### Films with (110) faces: calculated ionisation energy, minimum direct gap and electron affinity

Listed below are the ionisation energy, minimum direct gap and electron affinity of 6 films with (110) faces. All values were calculated at the revPBE level, with Quantum ESPRESSO used throughout. The crystal structures had been relaxed beforehand with PBE.

```
crystal,crystal structure,film,ionisation energy (eV),minimum direct gap (eV),electron affinity (eV)
Al2SbP(110),–,"8 Å, Sb at the surface",4.3,0.5,4.1
GaSb(110),zinc blende,13.2 Å,4.4,0.6,4.0
Zn2CdO3(110),–,"10 Å, Cd at the surface",5.1,0.5,4.7
CdTe(110),zinc blende,11.7 Å,5.2,1.3,3.9
AlP(110),–,"8 Å, P at the surface",5.7,1.9,4.2
ZnO(110),–,"10 Å, Zn at the surface",5.9,1.2,4.6
```

Where the minimum direct gap is larger, the ionisation energy is mostly higher too. GaSb(110) goes against this: its minimum direct gap is larger than that of Zn2CdO3(110) (0.6 eV against 0.5 eV), yet its ionisation energy is lower (4.4 eV against 5.1 eV).